## Results for films that contain oxygen: electron affinity, minimum direct gap and ionisation energy

Calculated values of electron affinity, minimum direct gap and ionisation energy for 14 films that contain oxygen are given below. All runs used HSE06 in the unnamed code. The crystal structures had been relaxed with r2SCAN before these calculations.

| crystal | crystal structure | film | electron affinity (eV) | minimum direct gap (eV) | ionisation energy (eV) |
|---|---|---|---|---|---|
| LiNbO2(11-20) | P6_3/mmc | 4.3 Å | 2.60 | 0.69 | 3.233 |
| LaYO3(11-20) | P-3m1 | 7.5 Å | 1.07 | 3.88 | 4.938 |
| La3LuO6(010) | Cm | 3.8 Å | 1.15 | 4.01 | 4.998 |
| LuVO4(110) | I4_1/amd | 5.0 Å | 4.03 | 4.65 | 8.688 |
| NaCoO2(11-20) | R-3m | 5.8 Å | 2.30 | 2.67 | 4.938 |
| ZrO2(101) | P4_2/nmc | 8.8 Å | 2.46 | 5.44 | 7.767 |
| ScInCu2O4(11-20) | P-3m1 | 6.5 Å | 3.30 | 1.83 | 5.128 |
| KLaTiO4(100) | P4/nmm | 9.5 Å | 1.12 | 4.22 | 5.302 |
| Th2CeO6(001) | Immm | 5.8 Å | 1.73 | 3.11 | 4.846 |
| ScGaCu2O4(11-20) | P-3m1 | 6.2 Å | 2.70 | 2.46 | 5.133 |
| HfO2(110) | P4_2/mnm | 6.9 Å | 2.94 | 5.59 | 8.531 |
| NbVO5(010) | Cm | 5.5 Å | 4.34 | 3.46 | 7.644 |
| ThHfSi2O8(100) | I-4m2 | 6.9 Å | 2.48 | 5.77 | 8.098 |
| Li2VO2F(110) | C2/m | 7.9 Å | 1.97 | 1.84 | 3.812 |

The minimum direct gap ranged from 0.69 eV for LiNbO2(11-20) up to 5.77 eV for ThHfSi2O8(100). In most cases, a crystal with a higher ionisation energy also showed a larger minimum direct gap. One case ran the other way: ScInCu2O4(11-20), with the higher ionisation energy (5.128 eV against 4.846 eV for Th2CeO6(001)), had a minimum direct gap of 1.83 eV, smaller than the 3.11 eV of Th2CeO6(001). ScGaCu2O4(11-20) and LaYO3(11-20) also went against the trend. ScGaCu2O4(11-20) had the higher ionisation energy of the two (5.133 eV against 4.938 eV), but its minimum direct gap was smaller, at 2.46 eV against 3.88 eV for LaYO3(11-20).